Using rev-vdW-DF2 in CP2K 2026.2, we calculate the elastic constant C12, shear modulus, lattice parameter a and elastic constant C11 for each of 6 crystals with the Heusler structure. The table shows the values.

| crystal | C12 (GPa) | shear modulus (GPa) | a (Å) | C11 (GPa) |
|---|---|---|---|---|
| Mg2ZnAg | 52 | 23.0 | 6.6331 | 66 |
| LiPd2Sn | 103 | 17.6 | 6.3840 | 107 |
| LiIn2Rh | 81 | 34.4 | 6.5239 | 111 |
| LiPd2Sb | 98 | 23.7 | 6.4116 | 114 |
| LiIn2Ir | 95 | 36.9 | 6.5322 | 125 |
| Sc2ZnPd | 79 | 39.6 | 6.6215 | 136 |

The elastic constant C12 tends to fall as the lattice parameter a rises: where the lattice parameter a is larger, the elastic constant C12 is mostly lower. LiIn2Ir and LiIn2Rh go against this tendency: LiIn2Ir has the larger lattice parameter a (6.5322 Å against 6.5239 Å), yet its elastic constant C12 is higher, 95 GPa against 81 GPa. The mean elastic constant C12 comes to 93 GPa for the 3 crystals that contain palladium and to 76 GPa for the others.